We consider 9 crystals that contain titanium. For each of them, elastic constant C12, maximum zone-centre phonon frequency without LO shift, formation energy and density were calculated with MACE-MPA-0, using MACE.

```
crystal     structure  C12 (GPa)  max. phonon at Γ, no LO shift (cm⁻¹)  formation energy (eV/atom)  density (g/cm³)
TiNbS4          P-4m2     116.45                                 252.2                     −0.7985              4.1
SrTiAl2O6      P4/mmm     132.79                                 875.3                     −2.7473              4.7
Sr2TiNbO6       Fm-3m      97.26                                 729.1                     −3.1161              5.3
HfTi4Al2N7        R3m     146.67                                 704.6                     −1.5593              6.4
LiTiCo6C2      P4/mmm     105.55                                 637.8                     −0.1252              6.9
Ti6AgIr          Pm-3     122.45                                 255.4                     −0.2594              7.6
TiPd        CsCl type     137.65                                 131.9                     −0.4647              7.9
Ti3AlRh4        Im-3m     178.88                                 278.3                     −0.8353              8.3
Ti5Ir3         P4/mmm     181.41                                 346.2                     −0.7527             11.2
```

Of all the crystals, Ti5Ir3 has the highest elastic constant C12, with 181.41 GPa. At the other end stands Sr2TiNbO6, with 97.26 GPa. Compare any two crystals in the table. In most cases, the one with the higher density also has the higher elastic constant C12.

An example against the trend is LiTiCo6C2 compared with SrTiAl2O6. With 6.9 g/cm³ against 4.7 g/cm³, LiTiCo6C2 has the higher density. Its elastic constant C12, however, is lower: 105.55 GPa against 132.79 GPa. Likewise, Sr2TiNbO6 does not follow the tendency when set beside TiNbS4. Its density of 5.3 g/cm³ is higher than the 4.1 g/cm³ of TiNbS4. Its elastic constant C12 of 97.26 GPa is nevertheless lower than the 116.45 GPa of TiNbS4.